Crystals that contain rhodium, computed mean nearest-neighbour distance and Drude plasma energy

This table holds calculated mean nearest-neighbour distance and Drude plasma energy for 11 crystals that contain rhodium. The calculations used PBEsol as implemented in VASP 6.6.1.

| crystal | mean nearest-neighbour distance (Å) | Drude plasma energy (eV) |
|---|---|---|
| Ag3Rh (Cu3Au type) | 2.8153 | 5.3 |
| Cu2Rh (Immm) | 2.5706 | 5.6 |
| RhSn (NiAs type) | 2.6655 | 6.1 |
| Co3Rh (Cu3Au type) | 2.5214 | 6.7 |
| Ni2Rh (CdI2 type) | 2.4880 | 6.8 |
| MgRh (CsCl type) | 2.6701 | 7.0 |
| RhRu2 (P-3m1) | 2.6220 | 7.6 |
| Pt3Rh (Cu3Au type) | 2.7454 | 8.3 |
| PtRhRu2 (I4/mmm) | 2.6741 | 8.9 |
| RhIr (Pmmm) | 2.6816 | 9.1 |
| RhRu (P4/mmm) | 2.6511 | 9.6 |

Range of the mean nearest-neighbour distance: from 2.4880 Å for Ni2Rh to 2.8153 Å for Ag3Rh. No trend links the mean nearest-neighbour distance to the Drude plasma energy among the listed crystals.